Computed elastic constant C11, elastic constant C12 and formation energy of crystals of three elements

We calculated elastic constant C11, elastic constant C12 and formation energy for 12 crystals of three elements. The method was PBE. The program was VASP 6.6.1. The results are listed below.

```
crystal              C11 (GPa)  C12 (GPa)  formation energy (eV/atom)
PtPb3S8 (R-3m)            51.1      15.30                       −0.08
Cd3Hg2Te5 (R3m)           55.2      26.54                       −0.34
AlGa3P4 (P-4m2)          154.4      26.14                       −0.47
Li2LaSn (Heusler)         89.0      21.98                       −0.50
LiIn2Pt (Heusler)        100.3      74.21                       −0.50
AlInSe3 (P6_3/mmc)        82.6      59.91                       −0.56
Al4Ni3Rh (Im-3m)         192.3     153.64                       −0.74
PdAs2O6 (P-31m)          292.9     153.07                       −0.89
InAgO2 (R-3m)            157.2      64.18                       −0.93
Na3CuI4 (P-43m)           17.1      12.97                       −1.03
Y4PS3 (Pm-3m)            223.5      27.53                       −1.97
Mg2In2O5 (P6_3/mmc)      198.8     131.91                       −1.99
```

- The elastic constants C11 mostly follow the elastic constants C12. A crystal with a higher elastic constant C12 usually has a higher elastic constant C11.
- LiIn2Pt and Y4PS3 are one exception to this. The elastic constant C12 of LiIn2Pt is higher (74.21 GPa against 27.53 GPa). Its elastic constant C11 is lower (100.3 GPa against 223.5 GPa).
- AlInSe3 and AlGa3P4 likewise break the pattern. The elastic constant C12 is higher for AlInSe3 (59.91 GPa) than for AlGa3P4 (26.14 GPa). The elastic constant C11 of AlInSe3 (82.6 GPa) is still lower than that of AlGa3P4 (154.4 GPa).
- The mean elastic constant C12 is 116.39 GPa for the 3 crystals that contain oxygen. For the remaining crystals it is 46.47 GPa.
- The elastic constant C12 ranges from 12.97 GPa for Na3CuI4 to 153.64 GPa for Al4Ni3Rh.